### Table of electron affinity and band gap for films with (10-10) faces

This table gives electron affinity and band gap for 14 films with (10-10) faces. Calculations done in VASP 6.6.1 at the HSEsol level. Geometry came from an earlier relaxation with PBE, not with the method used here.

```json
[
  {"crystal": "Zn2SeS(10-10)", "crystal structure": "P6_3mc", "film": "3.4 Å", "electron affinity (eV)": 3.2, "band gap (eV)": 3.304},
  {"crystal": "Zn3Se2S(10-10)", "crystal structure": "P6_3mc", "film": "3.4 Å", "electron affinity (eV)": 3.1, "band gap (eV)": 3.331},
  {"crystal": "YAl2N3(10-10)", "crystal structure": "P-3m1", "film": "13.4 Å", "electron affinity (eV)": 1.7, "band gap (eV)": 1.145},
  {"crystal": "Sc2AlN3(10-10)", "crystal structure": "P-3m1", "film": "13.4 Å", "electron affinity (eV)": 2.7, "band gap (eV)": 1.804},
  {"crystal": "ZnS(10-10)", "crystal structure": "P6_3mc", "film": "16.7 Å", "electron affinity (eV)": 3.7, "band gap (eV)": 2.856},
  {"crystal": "CaMgS2(10-10)", "crystal structure": "R-3m", "film": "4.5 Å", "electron affinity (eV)": 2.6, "band gap (eV)": 3.119},
  {"crystal": "AlN(10-10)", "crystal structure": "wurtzite", "film": "5.4 Å", "electron affinity (eV)": 2.9, "band gap (eV)": 3.681},
  {"crystal": "BP(10-10)", "crystal structure": "wurtzite", "film": "13.9 Å", "electron affinity (eV)": 4.2, "band gap (eV)": 1.184},
  {"crystal": "MgTe(10-10)", "crystal structure": "NiAs type", "film": "11.0 Å", "electron affinity (eV)": 4.1, "band gap (eV)": 2.061},
  {"crystal": "CuCl(10-10)", "crystal structure": "wurtzite", "film": "13.2 Å", "electron affinity (eV)": 4.1, "band gap (eV)": 2.633},
  {"crystal": "Sc2GaN3(10-10)", "crystal structure": "P-3m1", "film": "10.9 Å", "electron affinity (eV)": 3.0, "band gap (eV)": 1.951},
  {"crystal": "SiC(10-10)", "crystal structure": "wurtzite", "film": "10.7 Å, H-capped", "electron affinity (eV)": 1.9, "band gap (eV)": 3.652},
  {"crystal": "Sn2PbS3(10-10)", "crystal structure": "P-3m1", "film": "14.5 Å", "electron affinity (eV)": 4.0, "band gap (eV)": 1.166},
  {"crystal": "ZnTe(10-10)", "crystal structure": "wurtzite", "film": "11.3 Å", "electron affinity (eV)": 3.4, "band gap (eV)": 2.368}
]
```

Checked electron affinity against band gap. No clear relation in this set. Average electron affinity: 2.4 eV over the 3 crystals that contain aluminium, 3.4 eV over all others.